### Mean nearest-neighbour distance, transverse speed of sound and bulk modulus for a set of crystals of space group P2/m that contain oxygen

The mean nearest-neighbour distance, transverse speed of sound and bulk modulus given here for 10 crystals of space group P2/m that contain oxygen are calculated values (MACE-MPA-0, MACE).

```
crystal    mean nearest-neighbour distance (Å)  transverse speed of sound (km/s)  bulk modulus (GPa)
SiGe2SnO8                               1.8853                               4.6                 212
Hf3GeO8                                 2.0076                               3.4                 200
Ti3GeO8                                 1.9423                               4.8                 194
Zr3GeO8                                 2.0309                               4.0                 191
TiNbV2O8                                1.9810                               3.7                 175
HfCd4SnO8                               2.1540                               2.4                 132
Ca4SnPbO8                               2.2208                               3.3                 112
GaCd4AgO6                               2.2317                               1.7                  94
Li4CoCuO4                               2.0008                               3.6                  82
Pb4TeSeSO                               2.7487                               1.4                  36
```

In general, the mean nearest-neighbour distance is smaller where the transverse speed of sound is higher. An exception is Zr3GeO8: its transverse speed of sound is higher than that of Li4CoCuO4 (4.0 km/s against 3.6 km/s), yet its mean nearest-neighbour distance is larger (2.0309 Å against 2.0008 Å). Along Ti3GeO8 4.8 km/s, Zr3GeO8 4.0 km/s, Hf3GeO8 3.4 km/s, where only one element changes, going down its group, the transverse speed of sound decreases monotonically. The transverse speed of sound ranges from 1.4 km/s for Pb4TeSeSO to 4.8 km/s for Ti3GeO8.